## Table of density and volume per atom for crystals that contain tungsten

The table below lists the calculated density and volume per atom of 7 crystals that contain tungsten, obtained with rev-vdW-DF2 in CP2K 2026.2. Unlike the other columns, the mean atomic mass comes from the chemical formula, not from the calculations.

```
crystal           density (g/cm³)  volume per atom (Å³)  mean atomic mass (u)
WMo (Cmmm)                   14.7                 15.84                 139.9
WTe2 (P6_3/mmc)               9.2                 26.55                 146.3
WSe2 (R3m)                    9.0                 21.07                 113.9
NbW3Se8 (Pm)                  8.2                 21.56                 106.3
Ti3WC4 (R-3m)                 7.7                 10.15                  46.9
WSe3 (ReO3 type)              5.8                 30.20                 105.2
WSe3 (P6/mmm)                 5.4                 32.63                 105.2
```

Density and mean atomic mass tend to move together here, a higher density mostly coming with a higher mean atomic mass. Compare Ti3WC4 with WSe3 (P6/mmm). With 7.7 g/cm³ against 5.4 g/cm³, Ti3WC4 has the higher density, and still its mean atomic mass is lower: 46.9 u against 105.2 u. Density is the mean atomic mass divided by the volume per atom. For WSe3 (P6/mmm) the volume per atom is 32.63 Å³, against 10.15 Å³ for Ti3WC4, which is enough to make WSe3 (P6/mmm) the less dense crystal even though its atoms are heavier.